# Densities for a set of crystals of space group Pmmn

For 15 crystals of space group Pmmn, the densities were calculated with PBE using the unnamed code. The values are given below. Unlike the other columns, the mean atomic mass is taken from the formula rather than from the calculations.

```
crystal     mean atomic mass (u)  density (g/cm³)
NaBe3                       12.5              1.3
NaC2                        15.7              1.8
AlCl                        31.2              1.8
ZnBe3Se                     34.3              4.0
ZrB2                        37.6              5.2
Zr2PdSi4Ge                  59.2              5.7
KScSe2                      60.5              3.8
SnO                         67.4              5.9
As                          74.9              6.0
ZnSe3                       75.6              3.8
SnBi2O5                     77.1              8.4
Sr2Br                       85.0              3.3
HfWSi3                      89.3              8.8
TaNbO                       96.6              8.6
Hf                         178.5             13.1
```

The lowest density is obtained for NaBe3 (1.3 g/cm³) and the highest density for Hf (13.1 g/cm³). Mean atomic mass and density follow each other loosely: the crystals with a higher mean atomic mass are mostly those with a higher density. An exception is found for Sr2Br and Zr2PdSi4Ge: Sr2Br has the higher mean atomic mass of the two (85.0 u against 59.2 u), yet its density is lower (3.3 g/cm³ against 5.7 g/cm³). Sr2Br is the less dense of the two even though its atoms are heavier. This is explained by the room they take up: the volume per atom is 42.4 Å³ for Sr2Br against 17.3 Å³ for Zr2PdSi4Ge. Since density is mean atomic mass divided by volume per atom, the larger volume more than offsets the heavier atoms.